Here are 20 point defects in crystals that contain strontium with their distance to the site's neighbours and change in volume per atom. None of these numbers were measured. They come from SevenNet-0 calculations run in SevenNet 0.13.0.

| crystal | crystal structure | defect | mean distance to neighbours (Å) | change in volume (%) |
|---|---|---|---|---|
| SrCa2MgPb2 | Pmn2_1 | 25% Ga | 3.11 | -3.52 |
| BaSrO2 | P4/mmm | Y-doped, cell of 32 atoms | 2.39 | -2.78 |
| SrS | rock salt | Sc-doped, cell of 32 atoms | 2.74 | -2.55 |
| BaSrHfTiO6 | F-43m | Y-doped, cell of 40 atoms | 2.75 | -1.10 |
| Sr2NCl | R-3m | O-doped, +1% biaxial strain in the (0001) plane, cell of 28 atoms | 2.66 | -0.32 |
| SrCuO2 | P4/mmm | Li-doped, cell of 32 atoms | 2.07 | -0.06 |
| SrLa2Se2S2 | Cc | 12.5% P | 3.17 | 0.08 |
| SrMoO4 | I4_1/a | W-doped, cell of 24 atoms | 1.83 | 0.10 |
| Sr2AlMoO6 | Fm-3m | Ta-doped, cell of 40 atoms | 2.00 | 0.11 |
| SrAgSeF | P4/nmm | 12.5% As | 2.68 | 0.23 |
| Sr4Se3S | R-3m | Cl-doped, cell of 32 atoms | 3.19 | 0.60 |
| SrLaAlO4 | I4mm | N-doped, cell of 35 atoms | 2.07 | 0.66 |
| SrCd2As2 | P-3m1 | Ba-doped, cell of 30 atoms | 3.29 | 1.07 |
| SrAl2Si2 | P-3m1 | Ba-doped, cell of 30 atoms | 3.27 | 1.26 |
| Sr2TiFeO6 | Fm-3m | Ba-doped, cell of 40 atoms | 2.84 | 1.29 |
| SrLaCuO4 | I4mm | 25% N | 2.15 | 1.67 |
| Sr2SeS | P4/nmm | 12.5% Sb | 3.20 | 1.94 |
| BaSrTi2O6 | P4mm | Zr-doped, cell of 30 atoms | 2.10 | 2.26 |
| SrAu2O4 | I4_1/a | Ba-doped, cell of 28 atoms | 2.78 | 2.37 |
| SrHF | I-4m2 | S-doped, +0.75% biaxial strain in the (001) plane, cell of 24 atoms | 2.70 | 3.39 |

The distance to the site's neighbours ranges from 1.83 Å for W-doped SrMoO4 up to 3.29 Å for Ba-doped SrCd2As2. In this set, the change in volume per atom does not track the distance to the site's neighbours. The two seem unrelated. Split the table in two. The 10 crystals that contain oxygen average 2.30 Å in distance to the site's neighbours, the rest 3.00 Å. Similar distance to the site's neighbours does not mean similar change in volume per atom. Sc-doped SrS and S-doped SrHF show this, with a distance to the site's neighbours of 2.74 Å and 2.70 Å but a change in volume per atom of -2.55 % and 3.39 %.